The electron affinity, band gap and ionisation energy of sheets that contain selenium

Calculations with PBE in VASP 6.6.1 supplied the electron affinity, band gap and ionisation energy of the 14 sheets that contain selenium shown in the table.

\begin{tabular}{lrrr}
\hline
crystal & electron affinity (eV) & band gap (eV) & ionisation energy (eV) \\
\hline
Sc2Sb2Te3SeS2 & 4.648 & 0.719 & 5.366 \\
SrSbSe3 & 4.737 & 1.332 & 6.069 \\
TiSn2Se6 & 5.692 & 0.000 & 5.803 \\
MnBi2Se4 & 4.661 & 0.603 & 5.264 \\
VSeS & 5.576 & 0.000 & 5.692 \\
Ga3In3Te2Se4 & 4.299 & 1.360 & 5.659 \\
Sn4TeSeS2 & 3.476 & 0.673 & 4.149 \\
Zr4TeSe3S4 & 5.058 & 0.404 & 5.462 \\
SrPSe3 & 3.734 & 2.201 & 5.935 \\
Zr3Se4S2 & 5.113 & 0.636 & 5.749 \\
Bi2Sb2Te3SeS2 & 4.758 & 0.639 & 5.397 \\
HfSn2SeS5 & 5.582 & 0.585 & 6.167 \\
La2Se2O & 4.395 & 0.308 & 4.703 \\
Ga7InSe5S3 & 4.163 & 1.764 & 5.927 \\
\hline
\end{tabular}

A larger band gap tends to go with a smaller electron affinity, although not in every case. One departure from the trend concerns Zr3Se4S2 and La2Se2O. The band gap is 0.636 eV for Zr3Se4S2 and 0.308 eV for La2Se2O, while the electron affinity is 5.113 eV and 4.395 eV respectively, so the electron affinity of Zr3Se4S2 is larger. TiSn2Se6 shows the largest electron affinity in the table (5.692 eV), while Sn4TeSeS2 shows the smallest electron affinity (3.476 eV).